My calculations with PW91 in GPAW gave the effective electron mass and band gap of the 6 crystals that contain indium shown in the table. The crystal structures used here had already been relaxed with PBE. Unlike the other columns, the mean atomic mass comes from the formula and not from the calculations.

\begin{tabular}{lrrrr}
\hline
crystal & structure & mean atomic mass (u) & electron mass (mₑ) & band gap (eV) \\
\hline
In2O3 & C2/m & 56 & 0.132 & 0.64 \\
Ga3InO6 & R3 & 42 & 0.185 & 1.87 \\
Al2GaInO6 & R3 & 33 & 0.287 & 2.98 \\
Zn2Al3InO8 & Cm & 32 & 0.287 & 2.13 \\
InF3 & ReO3 type & 43 & 0.402 & 3.60 \\
Hf2In2O7 & C2/m & 64 & 0.476 & 2.60 \\
\hline
\end{tabular}

Of all the crystals in the table, InF3 has the largest band gap (3.60 eV) and In2O3 the smallest (0.64 eV). Crystals with a larger effective electron mass mostly have a larger band gap as well, though this is a tendency and not a strict rule. An example that breaks the pattern is Hf2In2O7 compared with Al2GaInO6. Its effective electron mass (0.476 mₑ) is larger than that of Al2GaInO6 (0.287 mₑ), and still its band gap (2.60 eV) is smaller than the 2.98 eV of Al2GaInO6.